# Density of states near the Fermi level and substitution energy of point defects in crystals that contain phosphorus

For 10 point defects in crystals that contain phosphorus, the density of states near the Fermi level and substitution energy were calculated with PBEsol. The calculations were run in the unnamed plane-wave code, and the results are collected in the table below.

| crystal | crystal structure | defect | DOS within 0.4 eV of the Fermi level (states/eV per atom) | substitution energy (eV) |
|---|---|---|---|---|
| Sc7P3 | P6_3mc | W-doped, cell of 40 atoms | 0.938 | 0.82 |
| Th4AsP3 | Im-3m | Si-doped, cell of 32 atoms | 0.686 | 1.57 |
| Cu2PS4 | I-42m | Se-doped, cell of 56 atoms | 0.643 | 2.34 |
| FeP | Pnma | Te-doped, +4.5% biaxial strain in the (001) plane, cell of 32 atoms | 0.577 | 1.97 |
| WP | WC type | S-doped, cell of 36 atoms | 0.369 | 0.82 |
| AlP | NiAs type | Si-doped, cell of 48 atoms | 0.223 | 1.81 |
| AlInSbP | R3m | Sn-doped, cell of 28 atoms | 0.159 | 0.48 |
| In3Sb2P | P3m1 | Pb-doped, cell of 24 atoms | 0.137 | 0.89 |
| Al4PN3 | P3m1 | Ge-doped, cell of 32 atoms | 0.121 | 1.27 |
| AlGaSbP | R3m | C-doped, cell of 28 atoms | 0.119 | 2.38 |

No clear trend connects the substitution energy with the density of states near the Fermi level here. Se-doped Cu2PS4 and C-doped AlGaSbP have nearly the same substitution energy, at 2.34 eV and 2.38 eV. Their densities of states near the Fermi level, however, differ clearly: 0.643 states/eV per atom and 0.119 states/eV per atom. The defects carry no charge. Their energies are for exchange of atoms with the pure elements.